# Band gaps of crystals that contain antimony, calculated values

For this sheet I ran LDA (VWN) calculations in FLEUR MaX-R8.1 on 6 crystals that contain antimony. The table gives the resulting band gaps. Before these calculations, I relaxed the crystal structures with r2SCAN+rVV10. I did not calculate the mean atomic mass. It is fixed by the chemical formula alone.

| crystal | band gap (eV) | mean atomic mass (u) |
|---|---|---|
| GeBiSb3S7 (P3m1) | 0.423 | 73 |
| ScGe2SbTe5 (P3m1) | 0.451 | 106 |
| Ge2Sb2Te5 (P-3m1) | 0.337 | 114 |
| SnSb2Te4 (R-3m) | 0.186 | 125 |
| GeBiSb3Te7 (P3m1) | 0.285 | 128 |
| PbSb2Te4 (R-3m) | 0.253 | 137 |

The band gap and the mean atomic mass tend to move in opposite directions: where the band gap is larger, the mean atomic mass is mostly lower. I note an exception in ScGe2SbTe5 and GeBiSb3S7: ScGe2SbTe5 has the larger band gap (0.451 eV, against 0.423 eV for GeBiSb3S7), while its mean atomic mass of 106 u is higher than the 73 u of GeBiSb3S7. I find the largest band gap for ScGe2SbTe5 (0.451 eV) and the smallest for SnSb2Te4 (0.186 eV).